### Calculated values of shear modulus, Debye temperature and elastic constant C44 for crystals that contain silver

We calculated the shear modulus, Debye temperature and elastic constant C44 of 11 crystals that contain silver with PET-OMat-S in UPET. The table reports the results.

| crystal | structure | shear modulus (GPa) | elastic Debye temperature (K) | C44 (GPa) |
|---|---|---|---|---|
| TiAgIr2 | P4/mmm | 103.8 | 355.85 | 134 |
| NiAgRu2 | P4/mmm | 71.0 | 353.29 | 114 |
| Co2AgIr | P3m1 | 70.5 | 328.82 | 45 |
| AlCu2Ag | P-3m1 | 33.9 | 291.28 | 32 |
| NiAg3 | P-6m2 | 33.4 | 243.87 | 28 |
| TiAl2Ag | Heusler | 29.8 | 312.62 | 45 |
| VAg8 | I4/mmm | 22.7 | 199.11 | 39 |
| Al7Ag | Fm-3m | 21.4 | 316.21 | 22 |
| ScAgSe2 | P4/mmm | 21.3 | 227.25 | 11 |
| AlAgS2 | P3m1 | 11.0 | 201.23 | 16 |
| InAgAu4Sn6 | P3m1 | 10.3 | 119.85 | 14 |

As a rule, a higher shear modulus goes with a higher elastic constant C44, though the rule need not hold for every pair. AlCu2Ag and TiAl2Ag form an exception. The shear modulus of AlCu2Ag (33.9 GPa) is higher than that of TiAl2Ag (29.8 GPa). Even so, the elastic constant C44 of AlCu2Ag (32 GPa) is lower than that of TiAl2Ag (45 GPa). The elastic constant C44 is highest for TiAgIr2 (134 GPa). It is lowest for ScAgSe2 (11 GPa).